## Table of maximum atomic spin moment and gap between filled and empty levels for point defects in crystals that contain gallium

The table lists the maximum atomic spin moment and gap between filled and empty levels of 8 point defects in crystals that contain gallium, calculated with PBE in CP2K. The crystal structures were relaxed beforehand with r2SCAN.

```
crystal       crystal structure                                             defect  max. spin moment of an atom (μB)  gap between filled and empty levels (eV)
Ga2NiS4                       –                Ni vacancy, sheet, cell of 27 atoms                             0.886                                     0.000
Al3Ga3Bi2As4                 Cm  Ga-on-As antisite (site 2 of 2), cell of 48 atoms                             0.012                                     0.000
Sr6AlGaN6                   P-6                          C-doped, cell of 28 atoms                             0.811                                     0.042
Sc2AlGaO6                    Cm                         Cl-doped, cell of 40 atoms                             0.468                                     0.077
Sc2GaInN4                  P3m1         Sc vacancy (site 2 of 2), cell of 31 atoms                             0.866                                     0.286
ScGa5N6                      R3                   N interstitial, cell of 25 atoms                             0.672                                     0.373
Sc2GaIn2N5                   Cm                   N interstitial, cell of 31 atoms                             0.385                                     0.475
Al2GaInN4                 P-42m                   N interstitial, cell of 65 atoms                             0.488                                     0.990
```

Knowing the gap between filled and empty levels of a crystal in this table does not allow a useful estimate of its maximum atomic spin moment. The mean maximum atomic spin moment is 0.445 μB for the 4 crystals that contain aluminium and 0.702 μB for all others. No crystal in the table exceeds the maximum atomic spin moment of the Ni vacancy in Ga2NiS4, which is 0.886 μB, and none falls below that of the Ga-on-As antisite in Al3Ga3Bi2As4, which is 0.012 μB.